**Calculated elastic constant C44, mean nearest-neighbour distance and shear modulus for crystals of space group R3m**

We calculate the elastic constant C44, mean nearest-neighbour distance and shear modulus of 10 crystals of space group R3m with PET-OMAD-S, running UPET, and collect the results in this table. The mean atomic mass does not come from the calculations. It follows directly from the formula.

```
crystal,C44 (GPa),mean atomic mass (u),mean nearest-neighbour distance (Å),shear modulus (GPa)
TiMoCN,194,42.5,2.11,161.52
Zn3Al2Pt3,16,104.4,2.49,19.42
Nb3CN,56,60.9,2.17,75.80
ZnSiSb2,21,84.2,2.58,18.95
ZnGa4As4S,32,67.6,2.41,36.54
Y2Sc2AlN5,124,36.5,2.25,123.50
Be4CdS5,38,30.9,2.12,44.78
Si6SnC,45,37.4,2.15,50.62
LiAlS2,14,24.5,2.23,19.66
TaNb2WB4,183,74.2,2.26,152.35
```

In most cases, a crystal whose elastic constant C44 is higher also has a higher shear modulus. Compare ZnSiSb2 with LiAlS2: ZnSiSb2 has a higher elastic constant C44 (21 GPa against 14 GPa), and still its shear modulus is lower (18.95 GPa against 19.66 GPa). LiAlS2 shows the lowest elastic constant C44 (14 GPa), while TiMoCN shows the highest (194 GPa).